This table covers 9 films that contain indium. It gives their electron affinity and minimum direct gap, calculated with optB88-vdW. The program was SIESTA. The atomic positions and cells were relaxed with PBEsol before this step.

```
crystal           crystal structure                    film  electron affinity (eV)  minimum direct gap (eV)
InBiS3(010)                  P2_1/m                   3.9 Å                    3.86                    2.177
AlIn2Sb2N(11-20)               P3m1                   4.1 Å                    3.56                    1.652
GaInSbAs(11-20)                P3m1                   4.3 Å                    3.69                    1.534
Ga2InP3(010)                   Imm2                  17.7 Å                    4.39                    1.504
GaIn2P3(11-20)                 P3m1                  10.1 Å                    4.13                    1.411
AlIn2As3(100)                 I-4m2                   8.4 Å                    3.95                    1.182
Ga2InAs3(11-20)                P3m1                   8.2 Å                    3.89                    1.136
GaInSbP(11-20)                  R3m                   8.4 Å                    3.92                    1.007
Al2InB3N6(11-20)                  –  9 Å, In at the surface                    3.56                    0.868
```

In this table the minimum direct gap and the electron affinity show no clear relation. For the 3 crystals that contain phosphorus, the electron affinity averages 4.15 eV. The remaining crystals average 3.75 eV.